This table gives the minimum optical phonon frequency, band gap and density of 9 crystals of space group I-42m. The values are results of calculations with PBEsol in the unnamed plane-wave code. The mean atomic mass in the table was not computed. It is fixed by the chemical formula.

| crystal | min. optical phonon at Γ (cm⁻¹) | band gap (eV) | mean atomic mass (u) | density (g/cm³) |
|---|---|---|---|---|
| LaYAl2O6 | -124 | 3.6 | 38 | 6.02 |
| SrLaNb2O6 | -67 | 0.0 | 51 | 6.54 |
| Zr2HfTiSe8 | -27 | 0.2 | 87 | 6.27 |
| Ca2GaAgTe4 | 25 | 1.2 | 96 | 4.43 |
| MgCd2HgS4 | 42 | 1.1 | 72 | 4.94 |
| Cu2ZnSnSe4 | 56 | 0.0 | 78 | 5.75 |
| TiCdCu2S4 | 59 | 0.7 | 52 | 4.42 |
| ZnAl2Se4 | 85 | 2.0 | 62 | 4.42 |
| Li3PS4 | 91 | 2.8 | 23 | 1.95 |

At the top of the range lies Li3PS4, with a minimum optical phonon frequency of 91 cm⁻¹. At the bottom lies LaYAl2O6, with -124 cm⁻¹. The density and the minimum optical phonon frequency tend to move in opposite directions. Where the density is higher, the minimum optical phonon frequency is mostly lower. Cu2ZnSnSe4 is an exception. Its density is higher than that of Ca2GaAgTe4 (5.75 g/cm³ against 4.43 g/cm³). Yet its minimum optical phonon frequency, 56 cm⁻¹, is higher than that of Ca2GaAgTe4, 25 cm⁻¹. The mean minimum optical phonon frequency is 64 cm⁻¹ among the 3 crystals that contain sulfur. It is -9 cm⁻¹ among all other entries. In the table, a negative phonon frequency stands for an imaginary frequency. An imaginary frequency means that the structure is not stable in this form.